### Calculated surface energy and mean nearest-neighbour distance of films with (110) faces

The table lists the surface energy and mean nearest-neighbour distance of 10 films with (110) faces, calculated with MACE-MPA-0 in MACE.

| crystal | crystal structure | film | surface energy (J/m²) | mean nearest-neighbour distance (Å) |
|---|---|---|---|---|
| Ni(110) | fcc | 9.8 Å | 3.3 | 2.4219 |
| WMoN(110) | Imma | 6.0 Å | 2.4 | 2.0296 |
| Cr3Si(110) | Fm-3m | 4.0 Å | 2.3 | 2.4159 |
| TiTaNbC3(110) | I4mm | 4.4 Å | 2.0 | 2.1000 |
| Al2CoNi(110) | P4/mmm | 8.2 Å | 1.8 | 2.4336 |
| ZnO(110) | rock salt | 4.6 Å | 1.6 | 2.1379 |
| Zr2CuOs(110) | P4/mmm | 4.6 Å | 1.5 | 2.7106 |
| ZrHfZn2(110) | P4mm | 8.7 Å | 1.4 | 2.7959 |
| MnNiSb(110) | half-Heusler | 10.3 Å | 1.1 | 2.5208 |
| ZrGeTe4(110) | Cmc2_1 | 7.7 Å | 0.5 | 2.7289 |

Ni(110) shows the highest surface energy, 3.3 J/m², while ZrGeTe4(110) shows the lowest surface energy, 0.5 J/m². Where the surface energy is higher, the mean nearest-neighbour distance is usually smaller.

The tendency does not hold for Ni(110) and TiTaNbC3(110). The surface energy of Ni(110) is higher, 3.3 J/m² against 2.0 J/m², but its mean nearest-neighbour distance, 2.4219 Å, is larger than that of TiTaNbC3(110), 2.1000 Å. The mean surface energy is 1.1 J/m² among the 3 crystals that contain zirconium and 2.1 J/m² among the others.